### Calculated bulk modulus, elastic constant C11 and Debye temperature of elemental crystals

The table lists the bulk modulus, elastic constant C11 and Debye temperature of 21 elemental crystals, calculated with MEAM in LAMMPS 22 Jul 2025.

| crystal | bulk modulus (GPa) | C11 (GPa) | elastic Debye temperature (K) |
|---|---|---|---|
| Pd (hcp) | 194.58 | 283.4 | 287.5 |
| Ir (fcc) | 371.75 | 600.5 | 431.5 |
| Co (bcc) | 196.86 | 240.7 | 448.0 |
| Fe (bcc) | 173.44 | 242.3 | 484.2 |
| Zr (P6/mmm) | 92.83 | 154.7 | 236.6 |
| Pd (Fd-3m) | 159.54 | 259.0 | 364.6 |
| Cu (fcc) | 142.30 | 176.4 | 352.3 |
| Al (hcp) | 78.07 | 129.4 | 451.4 |
| Cr (bcc) | 191.44 | 344.1 | 598.5 |
| Co (Fd-3m) | 181.48 | 280.6 | 473.8 |
| C (P6_3/mmc) | 443.92 | 895.1 | 1701.3 |
| Si (P6_3/mmc) | 100.97 | 193.9 | 737.0 |
| Pt (hcp) | 287.71 | 403.5 | 254.4 |
| Mg (R-3m) | 36.94 | 63.5 | 381.9 |
| Y (hcp) | 44.94 | 78.0 | 235.2 |
| Li (R-3m) | 13.50 | 21.1 | 380.5 |
| Mg (fcc) | 36.76 | 52.0 | 377.4 |
| Nb (bcc) | 173.12 | 243.1 | 248.8 |
| C (diamond) | 444.68 | 641.6 | 1681.1 |
| Pd (fcc) | 196.06 | 234.6 | 279.3 |
| Pt (fcc) | 289.25 | 358.6 | 239.2 |

The elastic constant C11 and the bulk modulus mostly rise together: crystals with a higher elastic constant C11 usually show a higher bulk modulus. Pd (Fd-3m) and Pd (fcc) depart from this pattern. The elastic constant C11 is higher for Pd (Fd-3m) (259.0 GPa) than for Pd (fcc) (234.6 GPa), yet the bulk modulus of Pd (Fd-3m), at 159.54 GPa, is lower than the 196.06 GPa found for Pd (fcc). The highest elastic constant C11 in the table belongs to C (P6_3/mmc), the lowest elastic constant C11 to Li.